Distance to the site's neighbours and change in volume per atom across point defects in crystals that contain gallium

Using UPET with PET-MAD-S 1.6, we obtained the distance to the site's neighbours and change in volume per atom of 14 point defects in crystals that contain gallium, listed in the table below.

```
crystal      crystal structure                                              defect  mean distance to neighbours (Å)  change in volume (%)
Ga4SbAs2P                  R3m                                              25% Si                           2.4234                  -0.7
RbGaSbH                   P3m1                          Bi-doped, cell of 36 atoms                           2.7574                   0.5
AlGa2InAs4                  Pm                                              25% Se                           2.6339                   3.3
GaB3SbAs3                 Pmm2                          Ge-doped, cell of 32 atoms                           2.4733                   3.3
Ga4In2As3N3                 Cm                                             11.1% S                           2.5224                  -0.6
AlGaAu                    R-3m                          Pt-doped, cell of 24 atoms                           2.5596                  -0.7
Al2Ga3As2P3                 Cm                          Si-doped, cell of 30 atoms                           2.3852                   0.2
Al2Ga4PN5                 P3m1                                               20% O                           1.9584                   1.2
AlGa3In2Sb6                 Cm                          Se-doped, cell of 24 atoms                           2.7264                  -0.4
Sc6GaN7                   Immm                                            8.33% Zr                           2.2268                   0.8
Ga2PN                     P3m1                                              25% Si                           1.7492                  -2.1
GaAlP2                      Pm                                              25% Zn                           2.3497                  -0.3
GaMo2C                P6_3/mmc  12.5% B, −0.75% biaxial strain in the (0001) plane                           2.1268                   0.0
Ga4Sb3P                  P-43m                                            16.7% Sn                           2.5854                  -0.1
```

Sorting the crystals by change in volume per atom gives no recognizable pattern in the distance to the site's neighbours.